All the values in the table below come from calculations, not measurements: LDA in GPAW was used to work out the volume per atom, effective hole mass and effective electron mass of 9 crystals that contain phosphorus.

| crystal | structure | volume per atom (Å³) | hole mass (mₑ) | electron mass (mₑ) |
|---|---|---|---|---|
| Al5GaP2N4 | P31m | 13.22 | 0.6 | 0.225 |
| GaAlP2 | P3m1 | 20.08 | 0.3 | 0.274 |
| Al4AsP3 | I-42m | 20.63 | 0.3 | 0.300 |
| Na3P | P6_3/mmc | 21.85 | 0.3 | 0.084 |
| GaP | wurtzite | 20.06 | 0.2 | 0.174 |
| Al2InP2N | I-4m2 | 17.24 | 0.2 | 0.089 |
| Ga2AsP | Cm | 21.16 | 0.2 | 0.068 |
| Ga2AsP | P-4m2 | 21.16 | 0.1 | 0.070 |
| InP | zinc blende | 24.59 | 0.1 | 0.048 |

In most cases, a crystal whose effective electron mass is larger has a smaller volume per atom. Not every pair follows this. The volume per atom of Al4AsP3 (20.63 Å³) is larger than that of Al2InP2N (17.24 Å³), even though Al4AsP3 has a larger effective electron mass, 0.300 mₑ against 0.089 mₑ. Splitting the table in two is useful here: the 4 crystals that contain aluminium average 17.79 Å³ in volume per atom, and the others average 21.76 Å³.